Here, 13 crystals of four elements are listed with their density and volume per atom. Each value was computed with PBEsol in VASP 6.6.1.

| crystal | structure | density (g/cm³) | volume per atom (Å³) |
|---|---|---|---|
| TiTa2Nb3N6 | Cm | 10.3 | 10.3 |
| Hf2TiCN2 | P-3m1 | 11.2 | 11.0 |
| Ca3MnReO7 | I4mm | 5.5 | 11.8 |
| TaNbAg2O6 | R-3 | 8.1 | 11.9 |
| La2NiSnO6 | P4/mmm | 7.4 | 12.4 |
| Al4NiRhRu2 | Pmm2 | 7.6 | 12.8 |
| Na2BiSbO4 | C2 | 6.1 | 15.1 |
| Ga5AsP2N2 | I-4m2 | 5.1 | 16.7 |
| InCu3Au3Sn5 | P3m1 | 10.2 | 20.3 |
| SrCa2PN | P4/mmm | 3.2 | 22.0 |
| NaSr2AsCl2 | P-6m2 | 3.3 | 28.9 |
| SiGeSn2Te8 | Imm2 | 6.0 | 31.2 |
| CsPbI2Br | Pmmm | 5.1 | 43.9 |

In most cases, a higher density goes with a smaller volume per atom. One exception can be seen when InCu3Au3Sn5 is compared with Ca3MnReO7. InCu3Au3Sn5 has the higher density, 10.2 g/cm³ against 5.5 g/cm³. But its volume per atom is larger, 20.3 Å³ against 11.8 Å³. The atoms of InCu3Au3Sn5 take up more room than those of Ca3MnReO7. Even so, InCu3Au3Sn5 is the denser crystal. Its mean atomic mass is 124 u, against 39 u for Ca3MnReO7. Since density is mass per volume, this difference in mass explains the result. In density, Na2BiSbO4 and SiGeSn2Te8 are very close, at 6.1 g/cm³ and 6.0 g/cm³. In volume per atom, they are far apart, at 15.1 Å³ and 31.2 Å³.